### Table of bulk modulus, Young's modulus and elastic constant C11 for crystals that contain sulfur

I ran SevenNet-0 calculations in SevenNet for 7 crystals that contain sulfur, and the table gives the bulk modulus, Young's modulus and elastic constant C11 that came out of them.

| crystal | structure | bulk modulus (GPa) | Young's modulus (GPa) | C11 (GPa) |
|---|---|---|---|---|
| AlAuS2 | P6_3/mmc | 59.7 | 66.17 | 87 |
| Cd2TeS | P3m1 | 38.7 | 28.25 | 52 |
| SnS | rock salt | 52.7 | 49.78 | 111 |
| HgS | zinc blende | 45.0 | 23.59 | 51 |
| In2TeS | R-3m | 50.1 | 15.16 | 57 |
| ScTlS2 | P6_3/mmc | 42.1 | 45.44 | 66 |
| ZrSiS4 | I4_1/amd | 73.1 | 69.70 | 95 |

I find the highest elastic constant C11 for SnS, 111 GPa, and the lowest for HgS, 51 GPa. Crystals with a higher elastic constant C11 mostly have a higher Young's modulus as well. The tendency does not hold for SnS and AlAuS2. The elastic constant C11 of SnS is 111 GPa and that of AlAuS2 is 87 GPa, but the Young's modulus of SnS, 49.78 GPa, is lower than the 66.17 GPa of AlAuS2.